Calculations were carried out with SevenNet 0.13.0 at the SevenNet-0 level for 10 crystals of three elements. The formation energy, minimum optical phonon frequency, mean nearest-neighbour distance and bulk modulus obtained are listed below.

```
crystal,formation energy (eV/atom),min. optical phonon at Γ (cm⁻¹),mean nearest-neighbour distance (Å),bulk modulus (GPa)
CuAu3Sn4 (C2/m),-0.16,20.7,2.7641,70.5
Pd2SiGe (Pmc2_1),-0.51,52.7,2.4789,122.9
Si4Ge5Pb (Imm2),0.10,28.6,2.4539,57.2
ZrHfB2 (P4/mmm),-0.40,115.8,2.4367,157.4
In6P5N (C222),-0.09,58.0,2.4310,57.9
Na3Ag2F5 (Immm),-2.00,51.4,2.3701,43.2
ScInN2 (Pmmn),-0.84,107.4,2.2708,165.3
Si7Ge4C (Cm),0.16,59.2,2.2483,75.7
Ti2InN3 (P-3m1),-0.99,112.9,2.1753,258.7
TiSnF6 (Fm-3m),-2.95,-47.6,1.9629,43.7
```

The minimum optical phonon frequency and the bulk modulus are found to rise together in most cases. A departure from this tendency is seen for Na3Ag2F5 and CuAu3Sn4. Although the minimum optical phonon frequency of Na3Ag2F5 (51.4 cm⁻¹) is higher than that of CuAu3Sn4 (20.7 cm⁻¹), its bulk modulus is lower, at 43.2 GPa against 70.5 GPa.

By convention, imaginary frequencies are listed in the table with a negative sign, and a structure for which they appear is not stable in this form.